This table collects band gap, electron affinity and ionisation energy for 11 films that contain zinc, each calculated with LDA in CP2K 2026.2. The calculations start from structures already relaxed with PBEsol.

```
crystal            crystal structure    film  band gap (eV)  electron affinity (eV)  ionisation energy (eV)
Zn2GaPN4(100)                    I-4  11.1 Å          0.827                   5.710                     6.5
ZnGeO3(11-20)                    R-3   5.0 Å          1.969                   5.406                     7.4
ZnCdO2(11-20)                   P3m1   8.4 Å          0.723                   5.395                     6.1
MgZn3O4(11-20)                   R3m   8.1 Å          1.517                   4.553                     6.1
Zn3Cd2SeS4(11-20)                R3m   5.9 Å          1.885                   4.081                     6.0
MgZnO2(11-20)                   P3m1   9.8 Å          1.965                   4.055                     6.0
Zn2SeS(10-10)                 P6_3mc   6.7 Å          1.696                   3.977                     5.7
Zn2HgTe3(11-20)                 P3m1   6.6 Å          1.474                   3.782                     5.3
Mg3ZnO4(11-20)                  R-3m   6.0 Å          1.290                   3.779                     5.1
Zn2TeS(11-20)                   P3m1   6.1 Å          2.080                   3.636                     5.7
Zn4CdSe5(11-20)                  R3m   4.0 Å          2.285                   3.576                     5.9
```

Of all entries, ZnGeO3(11-20) has the highest ionisation energy (7.4 eV) and Mg3ZnO4(11-20) the lowest (5.1 eV). Crystals with a higher ionisation energy mostly have a larger electron affinity as well. The trend does not hold for Zn4CdSe5(11-20) and Zn2HgTe3(11-20). Although the ionisation energy of Zn4CdSe5(11-20) is higher (5.9 eV versus 5.3 eV), its electron affinity is smaller (3.576 eV versus 3.782 eV).